Each row is one of 10 crystals that contain oxygen. The columns give the elastic constant C11, band gap and Debye temperature. These are calculated values (PBEsol, VASP 6.6.1).

| crystal | structure | C11 (GPa) | band gap (eV) | elastic Debye temperature (K) |
|---|---|---|---|---|
| GeSn3O8 | R-3 | 386.2 | 0.8 | 590 |
| ScNbGe2O8 | I-4m2 | 349.8 | 3.2 | 610 |
| Th2ZrO6 | P-3m1 | 329.1 | 3.9 | 458 |
| Mg3ZnO4 | P4/mmm | 325.3 | 2.5 | 778 |
| SrSnO3 | cubic perovskite | 306.8 | 1.3 | 539 |
| HfTiPb2O6 | R3m | 256.3 | 2.5 | 309 |
| Ba2ZrO4 | I4/mmm | 231.1 | 3.0 | 403 |
| ZnWPb2O6 | Fm-3m | 214.3 | 2.6 | 322 |
| MgZnCd2O4 | R3m | 150.0 | 0.3 | 301 |
| K3AuO | Pm-3m | 46.8 | 0.5 | 196 |

The Debye temperature spans from 196 K for K3AuO to 778 K for Mg3ZnO4. Crystals with a higher Debye temperature tend to have a higher elastic constant C11 as well. The trend is not strict. For Mg3ZnO4 the Debye temperature is 778 K, for GeSn3O8 it is 590 K. So Mg3ZnO4 has the higher Debye temperature. But the elastic constant C11 of Mg3ZnO4 (325.3 GPa) is lower than that of GeSn3O8 (386.2 GPa).